**Calculated volume per atom and band gap of crystals of space group P-3c1**

Each row of the table is one of 9 crystals of space group P-3c1. The columns give the volume per atom and band gap. All entries were obtained with PBE in VASP.

```
crystal     volume per atom (Å³)  band gap (eV)
Mg3Au                      20.34           0.00
BaSc2Si2O8                 17.10           4.55
CaIn2Si2O8                 15.28           2.73
CaSc2Si2O8                 14.91           4.77
Sc2CdSi2O8                 14.60           3.73
CaGa2Si2O8                 13.78           3.84
MgSc2Si2O8                 13.32           4.86
CaAl2Si2O8                 13.23           4.73
Ta2Fe4O9                   11.25           0.00
```

The largest volume per atom in the table belongs to Mg3Au, with 20.34 Å³. The smallest belongs to Ta2Fe4O9, with 11.25 Å³. A crystal's volume per atom gives no clear hint of its band gap in this set. The series CaAl2Si2O8 13.23 Å³, CaGa2Si2O8 13.78 Å³, CaIn2Si2O8 15.28 Å³ follows one group of the periodic table downward. Each step raises the volume per atom.